We begin with a table of 12 films that contain sulfur. It shows the minimum direct gap, electron affinity and ionisation energy of each crystal, calculated in VASP with TPSS. The geometry of each crystal was fixed in advance by a relaxation with PBEsol.

| crystal | crystal structure | film | minimum direct gap (eV) | electron affinity (eV) | ionisation energy (eV) |
|---|---|---|---|---|---|
| Ge2TeS(010) | Cm | 11.9 Å | 0.86 | 4.026 | 4.776 |
| Zn2SeS(11-20) | R3m | 5.8 Å | 2.44 | 3.568 | 5.822 |
| PbS(001) | rock salt | 11.8 Å | 1.28 | 3.089 | 4.368 |
| In2TeS(110) | Pmn2_1 | 7.8 Å | 0.87 | 4.559 | 5.426 |
| Pb2SeS(11-20) | P3m1 | 10.4 Å | 0.59 | 3.922 | 4.411 |
| ZnCd2SeS2(100) | I-4m2 | 8.1 Å | 1.73 | 3.975 | 5.709 |
| BiS2(001) | C2/m | 22.0 Å | 1.40 | 3.695 | 4.870 |
| CdHg2S3(11-20) | P3m1 | 8.3 Å | 1.15 | 4.520 | 5.666 |
| Pb3SeS2(10-10) | P-3m1 | 7.3 Å | 1.15 | 4.003 | 5.071 |
| MgZn3SeS3(010) | Cm | 5.8 Å | 2.99 | 3.122 | 6.116 |
| BeCdSeS(11-20) | R3m | 5.8 Å | 2.40 | 3.629 | 6.025 |
| MgCd2S3(11-20) | P3m1 | 8.2 Å | 2.37 | 3.819 | 6.186 |

Broadly speaking, the electron affinity decreases as the minimum direct gap increases in this set, so that a larger minimum direct gap generally means a smaller electron affinity. Not every crystal fits this picture. For CdHg2S3(11-20) the minimum direct gap is 1.15 eV, which is larger than the 0.59 eV of Pb2SeS(11-20), but for Pb2SeS(11-20) the electron affinity is 3.922 eV, and that of CdHg2S3(11-20), 4.520 eV, is larger. Of the crystals in the table, In2TeS(110) has the largest electron affinity, 4.559 eV, and PbS(001) has the smallest, 3.089 eV.